### Table of maximum gap near the Fermi level and maximum atomic spin moment for point defects in crystals that contain oxygen

For 11 point defects in crystals that contain oxygen I ran B1WC calculations in VASP. The table shows the resulting maximum gap near the Fermi level and maximum atomic spin moment. For the structures I used r2SCAN relaxations done in advance, with a different method from the one used here.

```
crystal    crystal structure                      defect  max. gap near the Fermi level (eV)  max. spin moment of an atom (μB)
ZnAg2SiO4                 Pc  As-doped, cell of 32 atoms                                 0.9                              0.20
SnPb3O6                  R-3                    16.7% In                                 1.2                              0.12
LiTaO3                   R3c  Ni-doped, cell of 40 atoms                                 2.0                              0.17
LaAlO3                  R-3c                      25% Pb                                 2.0                              0.29
ZrSiO4              I4_1/amd   W-doped, cell of 48 atoms                                 2.9                              1.54
BiVO4               I4_1/amd   W-doped, cell of 36 atoms                                 2.9                              0.43
MgO                rock salt  Ag-doped, cell of 32 atoms                                 3.6                              0.42
TiZnO3                   R3c  In-doped, cell of 40 atoms                                 3.6                              0.14
Sr2SnO4                 Cmce  Ga-doped, cell of 28 atoms                                 3.7                              0.25
ZrO2                  P2_1/c                      25% Lu                                 3.9                              0.32
SiO2                    Ibam  Ag-doped, cell of 54 atoms                                 4.5                              0.18
```

The maximum atomic spin moment ranges from 0.12 μB for SnPb3O6 with 16.7% In up to 1.54 μB for W-doped ZrSiO4. For these entries the maximum atomic spin moment and the maximum gap near the Fermi level look unrelated, at least without a clear trend one way or the other. I get a mean maximum atomic spin moment of 0.64 μB for the 3 crystals that contain silicon and 0.27 μB for all others.